## Crystals of space group Pmn2_1 that contain hydrogen: lattice parameter b, mean nearest-neighbour distance and lattice parameter c

Below are lattice parameter b, mean nearest-neighbour distance and lattice parameter c of 9 crystals of space group Pmn2_1 that contain hydrogen. We calculated them with VASP 6.6.1 at the PBE level. Note on the mass column: these values come from the formulas, not from the calculations.

```
crystal,b (Å),mean atomic mass (u),mean nearest-neighbour distance (Å),c (Å)
AlHO2,4.26,15.0,1.369,4.76
SrCaH4,6.14,22.0,2.360,7.04
GaHO2,4.39,25.7,1.394,4.99
LiAgH2,5.36,29.2,1.864,5.04
BaCaH4,6.44,30.2,2.405,7.29
YHO2,4.87,30.5,1.485,5.49
InHO2,4.64,37.0,1.446,5.37
CaPbH4,5.99,41.9,2.305,7.21
LuHO2,4.81,52.0,1.471,5.43
```

Of all entries, BaCaH4 has the largest lattice parameter c, 7.29 Å. AlHO2 has the smallest one, 4.76 Å. On the whole, the lattice parameter c is larger in crystals whose mean nearest-neighbour distance is larger. An example against the trend: LiAgH2 has a mean nearest-neighbour distance of 1.864 Å, LuHO2 one of 1.471 Å. The lattice parameter c of LiAgH2 is 5.04 Å, which is smaller than 5.43 Å for LuHO2. Among the entries, 3 contain calcium. Their lattice parameter c averages 7.18 Å, while the other crystals average 5.18 Å. The series AlHO2 4.76 Å, GaHO2 4.99 Å, InHO2 5.37 Å changes one element down a group. The lattice parameter c goes up with every step.